We ran PBEsol calculations in SIESTA for 10 films with (110) faces. The table gives the resulting band gap, ionisation energy and electron affinity for each of them. Before these calculations, all structures were relaxed with r2SCAN.

\begin{tabular}{lrrrrr}
\hline
crystal & crystal structure & film & band gap (eV) & ionisation energy (eV) & electron affinity (eV) \\
\hline
Ba2FeBiO6(110) & Fm-3m & 8.7 Å & 0.31 & 4.41 & 4.10 \\
AlGa2As3(110) & Cmc2\_1 & 11.8 Å & 1.36 & 5.06 & 3.70 \\
HgCdTe2(110) & Pmc2\_1 & 8.0 Å & 1.22 & 5.15 & 3.93 \\
LaSO(110) & Cmce & 8.0 Å & 1.98 & 3.57 & 1.60 \\
InAgSe2(110) & I-42d & 8.8 Å & 1.19 & 5.60 & 4.41 \\
Cd3TeSe2(110) & Cmc2\_1 & 8.7 Å & 1.65 & 5.73 & 4.08 \\
SiC(110) & zinc blende & 9.2 Å, H-capped & 1.93 & 5.08 & 3.15 \\
AlAs(110) & zinc blende & 10.0 Å & 0.80 & 5.28 & 4.48 \\
AlN(110) & zinc blende & 12.4 Å & 2.79 & 5.65 & 2.86 \\
BaO2(110) & I4/mmm & 10.7 Å & 2.36 & 2.77 & 0.41 \\
\hline
\end{tabular}

On the whole, a larger electron affinity tends to come with a smaller band gap. This does not hold for InAgSe2(110) and Ba2FeBiO6(110). The electron affinity of InAgSe2(110) is larger (4.41 eV against 4.10 eV), but its band gap of 1.19 eV is larger than the 0.31 eV of Ba2FeBiO6(110). The mean electron affinity is 2.04 eV for the 3 crystals that contain oxygen and 3.80 eV for all others. AlAs(110) has the largest electron affinity of all entries (4.48 eV), while BaO2(110) has the smallest (0.41 eV). The electron affinity is almost equal for Ba2FeBiO6(110) (4.10 eV) and Cd3TeSe2(110) (4.08 eV). Their band gap differs clearly, with 0.31 eV against 1.65 eV.